The table below lists the electron affinity, ionisation energy and minimum direct gap of 9 films with (11-20) faces, all calculated with PBE+D3 in VASP. For every crystal, the structure entering these calculations had first been relaxed with PBEsol.

| crystal | crystal structure | film | electron affinity (eV) | ionisation energy (eV) | minimum direct gap (eV) |
|---|---|---|---|---|---|
| SrClF(11-20) | P6_3/mmc | 8.2 Å | 1.5 | 6.750 | 5.30 |
| KCaCO3F(11-20) | P-6m2 | 12.7 Å | 1.7 | 5.778 | 4.06 |
| MgZnO2(11-20) | P3m1 | 9.8 Å | 3.6 | 5.690 | 2.11 |
| MgZnHgTe3(11-20) | P3m1 | 4.5 Å | 3.3 | 5.364 | 2.06 |
| HgZnTe2(11-20) | R3m | 4.4 Å | 3.5 | 5.158 | 1.75 |
| AlInS3(11-20) | R3c | 12.6 Å | 5.0 | 6.113 | 1.10 |
| Li3N(11-20) | P6/mmm | 12.6 Å | 2.9 | 3.616 | 1.10 |
| Al3As2P(11-20) | P3m1 | 9.9 Å | 4.6 | 5.428 | 1.03 |
| AlBP2(11-20) | R3m | 5.3 Å | 3.9 | 4.572 | 0.85 |

Crystals with a larger minimum direct gap tend to have a smaller electron affinity. An exception is MgZnO2(11-20): its minimum direct gap (2.11 eV) is larger than that of Li3N(11-20) (1.10 eV), yet its electron affinity, 3.6 eV, is larger than that of Li3N(11-20) (2.9 eV). Averaged over the 3 entries that contain aluminium, the electron affinity is 4.5 eV, whereas the remaining crystals average 2.8 eV.